**Calculated isotopically pure lattice thermal conductivity at 300 K, elastic constant C11 and shear modulus for crystals of space group R3m**

The table lists the isotopically pure lattice thermal conductivity at 300 K, elastic constant C11 and shear modulus of 7 crystals of space group R3m, calculated with PET-MAD-S 1.6 in UPET.

\begin{tabular}{lrrr}
\hline
crystal & lattice thermal conductivity at 300 K, single isotopes (W/(m K)) & C11 (GPa) & shear modulus (GPa) \\
\hline
AlInBi2 & 10.4 & 74 & 21.2 \\
AlInP2 & 36.8 & 127 & 36.3 \\
Ga5SbAsP3 & 21.8 & 129 & 42.2 \\
Al5As3P2 & 56.1 & 137 & 42.4 \\
AlGa4As2P3 & 29.2 & 140 & 45.0 \\
Al3GaInP5 & 35.4 & 141 & 43.5 \\
Al3B2As3P2 & 31.2 & 167 & 60.4 \\
\hline
\end{tabular}

- A higher shear modulus mostly goes with a higher elastic constant C11 in this table.
- Against this tendency, AlGa4As2P3 has a higher shear modulus than Al3GaInP5 (45.0 GPa against 43.5 GPa) and still a lower elastic constant C11 (140 GPa against 141 GPa).
- For the 3 crystals that contain indium, the shear modulus averages 33.7 GPa. The other crystals average 47.5 GPa.